**The band gap and effective electron mass of crystals that contain strontium**

For 11 crystals that contain strontium, we calculated the band gap and effective electron mass with optB88-vdW, using SIESTA 5.4.2. The results are collected in the table below. Structural relaxation was carried out separately, with PBEsol, ahead of these calculations. The mean atomic mass in the table is not a calculated quantity. It follows directly from the chemical formula.

```
crystal     structure  mean atomic mass (u)  band gap (eV)  electron mass (mₑ)
Sr2ZrSnO6        I4/m                    48           4.01                0.50
Sr2ZrHfO6        I4/m                    54           3.91                0.66
Sr2In2O5         Ima2                    54           1.13                0.30
BaSr2Sn3O9     P4/mmm                    54           0.89                0.17
BaSrHfTiO6     P4/mmm                    55           2.42                0.62
SrSi2            Pnma                    48           0.52                0.35
Sr6GaP5      P6_3/mcm                    63           1.15                0.41
Sr6GaN5      P6_3/mcm                    55           0.48                0.35
BaSr2Zr3O9     P4/mmm                    49           3.23                0.49
BaSrZr2O6        Amm2                    50           3.26                0.59
BaSrZrTiO6       Pmmm                    46           2.31                0.59
```

The band gap is largest for Sr2ZrSnO6 (4.01 eV) and smallest for Sr6GaN5 (0.48 eV). The effective electron mass and the band gap largely go together in this set: a larger effective electron mass usually comes with a larger band gap. BaSrHfTiO6 and Sr2ZrSnO6 run against this pattern. BaSrHfTiO6 has the larger effective electron mass (0.62 mₑ vs. 0.50 mₑ), and still its band gap, 2.42 eV, is smaller than the 4.01 eV found for Sr2ZrSnO6. Averaged over the 5 crystals that contain zirconium, the band gap is 3.34 eV. For the remaining crystals it is 1.10 eV.